Calculated values of maximum atomic spin moment and formation energy for 10 crystals of space group R-3m are given below. All runs used PBE in VASP 6.6.1.

| crystal | max. spin moment of an atom (μB) | formation energy (eV/atom) |
|---|---|---|
| TiV2Co6Ni3 | 0.7 | -0.250 |
| Sc2Co17B3 | 1.7 | -0.064 |
| TiTaO4 | 0.8 | -2.643 |
| Ni4PdPt | 0.5 | 0.306 |
| Ca8ZnCuO10 | 0.6 | -2.505 |
| GdY | 6.9 | 0.029 |
| SrSm | 5.7 | 0.080 |
| LuHfCr7 | 0.0 | 0.194 |
| Co6AuGe4 | 0.6 | 0.000 |
| BaFe12B6 | 2.1 | -0.168 |

The largest maximum atomic spin moment in the table was found for GdY, at 6.9 μB. The smallest maximum atomic spin moment was that of LuHfCr7, at 0.0 μB. In this table, knowing the maximum atomic spin moment of a crystal said little about its formation energy.